The table lists the maximum atomic spin moment and formation energy of 9 crystals that contain gallium, calculated with PBEsol in VASP. Values of the mean atomic mass were not calculated but follow from the composition stated in the formula.

| crystal | max. spin moment of an atom (μB) | formation energy (eV/atom) | mean atomic mass (u) |
|---|---|---|---|
| Ga2FeCo (P4/mmm) | 0.487 | -0.251 | 63.6 |
| Ga3Fe3N4Cl4 (Imm2) | 3.340 | -0.278 | 41.0 |
| Gd2AlGaO6 (C2/m) | 6.778 | -2.936 | 50.7 |
| GaRu6Sn (P-6m2) | 0.250 | 0.165 | 99.4 |
| GaCoCuRu (P4mm) | 1.071 | 0.045 | 73.3 |
| GaFe2AgTe4 (P1) | 2.875 | 0.098 | 100.0 |
| VGaO3 (R32) | 1.826 | -2.104 | 33.7 |
| GdGaO3 (cubic perovskite) | 6.779 | -2.601 | 55.0 |
| GaNiO3 (R-3) | 0.704 | -1.318 | 35.3 |

The largest and smallest values of the maximum atomic spin moment are those of GdGaO3 (6.779 μB) and GaRu6Sn (0.250 μB). Where the maximum atomic spin moment is larger, the formation energy is mostly lower. Although GaFe2AgTe4 has a larger maximum atomic spin moment than GaNiO3 (2.875 μB and 0.704 μB), its formation energy of 0.098 eV/atom is higher than the -1.318 eV/atom of GaNiO3.